**Computed band gaps of crystals that contain selenium**

Listed are 7 crystals that contain selenium with their band gaps, as calculated in VASP 6.6.1 with PBEsol0. These calculations used structures relaxed previously with rev-vdW-DF2. The mean atomic mass was not calculated but followed from the formula.

| crystal | structure | mean atomic mass (u) | band gap (eV) |
|---|---|---|---|
| P2TeSeS | C2/m | 60.1 | 1.471 |
| Sc2Ge2Se5 | P-3m1 | 70.0 | 1.808 |
| Bi2Sb6SeS11 | Pm | 79.0 | 1.284 |
| Ge2Sn2Se3S | Pm | 81.5 | 1.590 |
| BiSb3Se2S4 | Pm | 86.0 | 1.132 |
| BiSb3Se5S | Pm | 100.1 | 1.014 |
| Bi2TeSeS | C2/m | 131.3 | 1.041 |

Where the band gap was larger, the mean atomic mass was mostly lower. Against this tendency, Sc2Ge2Se5 had a larger band gap than P2TeSeS (1.808 eV and 1.471 eV) but a higher mean atomic mass (70.0 u and 60.1 u). Crystals that contain bismuth, 4 in all, averaged 1.118 eV in band gap, against 1.623 eV for the remaining ones. At the top of the range in band gap stood Sc2Ge2Se5 with 1.808 eV, and at the bottom BiSb3Se5S with 1.014 eV.